For 7 films with (100) faces, the surface energy, density of states near the Fermi level and mean nearest-neighbour distance were calculated with PBEsol in VASP 6.6.1 and are given below.

\begin{tabular}{lrrrrr}
\hline
crystal & crystal structure & film & surface energy (J/m²) & DOS within 0.2 eV of the Fermi level (states/eV per atom) & mean nearest-neighbour distance (Å) \\
\hline
TaSiAs(100) & P4/nmm & 7.0 Å & 2.1 & 0.6 & 2.559 \\
NiCu2Sn(100) & Pmmn & 6.4 Å & 1.3 & 0.5 & 2.558 \\
NiAs2(100) & Pnnm & 9.3 Å & 1.4 & 0.3 & 2.280 \\
NiCuAgSn(100) & Pmn2\_1 & 4.3 Å & 1.1 & 0.6 & 2.532 \\
HfSi(100) & Pnma & 13.7 Å & 2.7 & 0.5 & 2.545 \\
NiPdSi2(100) & Pmn2\_1 & 8.5 Å & 1.8 & 0.4 & 2.295 \\
LaTiSi2(100) & Pmn2\_1 & 7.5 Å & 1.2 & 0.8 & 2.581 \\
\hline
\end{tabular}

Where the density of states near the Fermi level is higher, the mean nearest-neighbour distance is usually larger too. NiCuAgSn(100) has a higher density of states near the Fermi level than NiCu2Sn(100), 0.6 states/eV per atom against 0.5 states/eV per atom, but a smaller mean nearest-neighbour distance, 2.532 Å against 2.558 Å. This runs against the trend. Of all entries, the density of states near the Fermi level is highest for LaTiSi2(100), at 0.8 states/eV per atom, and lowest for NiAs2(100), at 0.3 states/eV per atom.